For 11 crystals that contain gallium, the formation energy and band gap were calculated with r2SCAN+D3(BJ). The calculations were performed with the unnamed code, and the results are collected in the table. The mean atomic mass is given for reference and is derived from the chemical formula alone.

| crystal | formation energy (eV/atom) | mean atomic mass (u) | band gap (eV) |
|---|---|---|---|
| GaTlTeSe (P-6m2) | -0.3328 | 120.17 | 0.0 |
| GaAgO2 (P4/mmm) | -0.8536 | 52.40 | 0.0 |
| ScGaTeSe2 (R3m) | -1.0087 | 80.04 | 0.0 |
| Ga2AsI (Cm) | -0.2609 | 85.32 | 0.0 |
| Ga5SbTe7Se2 (P3m1) | -0.2410 | 101.43 | 0.0 |
| GaHgSbTe (R3m) | -0.1841 | 129.92 | 0.0 |
| AlGa2SbAs2 (P3m1) | -0.3391 | 73.01 | 0.2 |
| Ga4GeSb2Te (I-42m) | -0.2152 | 90.33 | 0.6 |
| Ca6GaN5 (P6_3/mcm) | -1.0388 | 31.69 | 1.1 |
| Ga2AsP (P-4m2) | -0.4767 | 61.34 | 1.5 |
| Ga2O3 (Pbcn) | -2.0578 | 37.49 | 3.3 |

The formation energies and mean atomic masses in the table are broadly correlated: crystals with a higher formation energy mostly show a higher mean atomic mass. An exception to this trend is Ga4GeSb2Te: its formation energy is higher than that of GaTlTeSe (-0.2152 eV/atom vs -0.3328 eV/atom), yet its mean atomic mass is lower (90.33 u vs 120.17 u).

A further exception is found for Ga2AsP and ScGaTeSe2: Ga2AsP has the higher formation energy of the two (-0.4767 eV/atom against -1.0087 eV/atom), yet its mean atomic mass (61.34 u) is lower than that of ScGaTeSe2 (80.04 u). Among the crystals in the table, 4 contain antimony. Their mean formation energy is -0.2449 eV/atom, while that of the others is -0.8613 eV/atom.

No conclusion about the synthesis of all of these crystals can be drawn from calculations of this type, and some of them have been described only on paper.